### Density and mean nearest-neighbour distance of crystals of space group R-3m

For 9 crystals of space group R-3m, the density and mean nearest-neighbour distance listed here come from calculations with EAM, carried out in LAMMPS 22 Jul 2025. Unlike the other columns, the mean atomic mass needs no calculation of this kind, since it comes straight from the formula.

| crystal | density (g/cm³) | mean atomic mass (u) | mean nearest-neighbour distance (Å) |
|---|---|---|---|
| Al4CoNi3 | 6.22 | 42.87 | 2.442 |
| FeAu | 14.83 | 126.41 | 2.695 |
| PdPt4 | 19.71 | 177.35 | 2.756 |
| Ta7Co6 | 14.18 | 124.63 | 2.577 |
| FePd3 | 11.10 | 93.78 | 2.661 |
| Au | 19.22 | 196.97 | 2.879 |
| AuPd3 | 14.01 | 129.06 | 2.761 |
| CoAg | 9.69 | 83.40 | 2.719 |
| PdPt | 17.00 | 150.75 | 2.739 |

As a rule, crystals with a higher mean atomic mass here also have a higher density, though the pattern is not without exceptions. The trend does not always hold. Au has a higher mean atomic mass than PdPt4 (196.97 u against 177.35 u), yet its density is lower: 19.22 g/cm³ compared with 19.71 g/cm³.

A handy rule links these quantities: density equals mean atomic mass over volume per atom. Taking the mass in u and the volume in Å³, a factor of 1.6605 converts the result to g/cm³. The density spans a range from 6.22 g/cm³ for Al4CoNi3 up to 19.71 g/cm³ for PdPt4.